### Calculated electron affinity and band gap of films that contain scandium

We begin with a table of 11 films that contain scandium. It shows the electron affinity and band gap of each crystal, calculated in VASP with PBEsol.

| crystal | crystal structure | film | electron affinity (eV) | band gap (eV) |
|---|---|---|---|---|
| LaScO3(100) | Pnma | 8.6 Å | 2.10 | 3.621 |
| ScZnGaO4(11-20) | R3m | 8.2 Å | 3.42 | 2.515 |
| ScInN2(010) | Pna2_1 | 3.5 Å | 2.76 | 1.784 |
| Sc3AlInN5(010) | Cm | 6.7 Å | 2.56 | 1.560 |
| ScAlN2(001) | I4_1/amd | 4.2 Å | 2.59 | 1.084 |
| NaScZn4N4(100) | P2/m | 17.3 Å | 2.93 | 0.867 |
| Sc2AlN3(001) | Immm | 13.7 Å | 2.82 | 0.566 |
| Sc2AlGaN4(110) | P4/mmm | 6.5 Å | 3.55 | 0.282 |
| Sc2InN3(100) | C2/m | 14.4 Å | 3.84 | 0.277 |
| YSc2In3N6(100) | – | 10 Å, Y at the surface | 3.24 | 0.266 |
| Sc3In2N5(100) | C2/m | 14.0 Å | 3.59 | 0.263 |

Of the crystals in the table, Sc2InN3(100) has the largest electron affinity, 3.84 eV, and LaScO3(100) has the smallest, 2.10 eV. Broadly speaking, the band gap decreases as the electron affinity increases in this set, so that a larger electron affinity generally means a smaller band gap. The trend does not hold for ScZnGaO4(11-20) and ScAlN2(001). Although the electron affinity of ScZnGaO4(11-20) is larger (3.42 eV compared with 2.59 eV), its band gap of 2.515 eV is larger than the 1.084 eV of ScAlN2(001).